Debye temperature and longitudinal speed of sound across crystals that contain mercury

The table below lists the Debye temperature and longitudinal speed of sound of 11 crystals that contain mercury, all calculated with PET-OMAD-S in UPET.

```
crystal               elastic Debye temperature (K)  longitudinal speed of sound (km/s)
ZnHgSeS (P3m1)                                  206                               3.601
ZnHgTeS (R3m)                                   188                               3.414
Ag2HgSiTe4 (I-42m)                              158                               3.143
ZnHg3Te2Se2 (Cm)                                150                               2.965
HgPb2TeS2 (P3m1)                                 95                               2.053
Zn3Cd3HgSe7 (R3m)                               205                               3.682
Mg2HgC3N6 (C2/m)                                390                               5.556
Be3HgTe4 (P-43m)                                235                               3.819
Cd2Hg2SeS3 (P3m1)                               171                               3.434
Sr3Ca3ZnAu2Hg (Amm2)                            169                               2.959
HgSnTeSe (R3m)                                  140                               2.953
```

Debye temperature and longitudinal speed of sound tend to move together here. The crystals with a higher Debye temperature mostly show a higher longitudinal speed of sound. ZnHgSeS and Zn3Cd3HgSe7 go against this. ZnHgSeS has the higher Debye temperature of the two (206 K against 205 K), yet its longitudinal speed of sound is lower: 3.601 km/s against 3.682 km/s. For the 6 crystals that contain tellurium, the Debye temperature averages 161 K. The others average 228 K. One caveat: these calculations say nothing about whether every crystal here can be made, and some are known only on paper.